The values in the table are the elastic constant C13, band gap, Young's modulus and bulk modulus of 13 crystals that contain magnesium, each calculated with PBEsol in VASP 6.6.1.

```
crystal    structure  C13 (GPa)  band gap (eV)  Young's modulus (GPa)  bulk modulus (GPa)
Mg3Be       P6_3/mmc         28            0.0                     65                48.5
MgHgSe2        P-6m2         37            0.0                     35                53.3
Na2Mg2CS        P4mm         26            0.7                     61                44.5
Mg2AgPt       P4/mmm         90            0.0                     70                93.5
MgHg2AsP        P3m1         42            0.0                     41                61.3
Mg4AsCl5       P-62m         13            2.5                     30                34.2
MgCu3O4       P4/mmm        167            0.0                    158               191.1
MgNbPt2       P4/mmm        132            0.0                    247               178.4
Na2Mg2SbP       P4mm         19            0.8                     49                33.5
MgAs2O6     P4_2/mnm        121            0.7                    276               196.5
SrMg2       P6_3/mmc         15            0.0                     43                27.2
Mg5TeSe4       I-4m2         40            1.8                     38                45.4
MgCdO2         P-4m2        104            1.0                     79               112.4
```

The Young's modulus ranged from 30 GPa for Mg4AsCl5 to 276 GPa for MgAs2O6. Crystals with a higher Young's modulus mostly had a higher elastic constant C13 as well. One exception was Mg3Be compared with MgHg2AsP. Its Young's modulus was higher, at 65 GPa versus 41 GPa, but its elastic constant C13, at 28 GPa, was lower than the 42 GPa of MgHg2AsP. The mean Young's modulus was 171 GPa for the 3 crystals that contain oxygen and 68 GPa for the remainder.